# The volume per atom and bulk modulus of crystals of the Cu3Au type that contain platinum

Calculations with CHGNet 0.3.0 in the chgnet package gave the volume per atom and bulk modulus of 8 crystals of the Cu3Au type that contain platinum. The table below shows the results.

```json
[
  {"crystal": "Pt3Pb", "volume per atom (Å³)": 17.646, "bulk modulus (GPa)": 181.0},
  {"crystal": "Au3Pt", "volume per atom (Å³)": 17.439, "bulk modulus (GPa)": 161.8},
  {"crystal": "Pt3Sn", "volume per atom (Å³)": 16.758, "bulk modulus (GPa)": 231.4},
  {"crystal": "InPt3", "volume per atom (Å³)": 16.617, "bulk modulus (GPa)": 184.2},
  {"crystal": "GaPt3", "volume per atom (Å³)": 15.364, "bulk modulus (GPa)": 210.4},
  {"crystal": "MnPt3", "volume per atom (Å³)": 15.234, "bulk modulus (GPa)": 152.2},
  {"crystal": "ZnPt3", "volume per atom (Å³)": 15.216, "bulk modulus (GPa)": 208.6},
  {"crystal": "AlPt3", "volume per atom (Å³)": 15.115, "bulk modulus (GPa)": 200.1}
]
```

The volume per atom of Pt3Pb is 17.646 Å³. This is the largest value in the table. The volume per atom of AlPt3 is the smallest, at 15.115 Å³. In this table, the bulk modulus and the volume per atom show no clear relation. Only one element changes in the series AlPt3 15.115 Å³, GaPt3 15.364 Å³, InPt3 16.617 Å³. Each step down the group raises the volume per atom.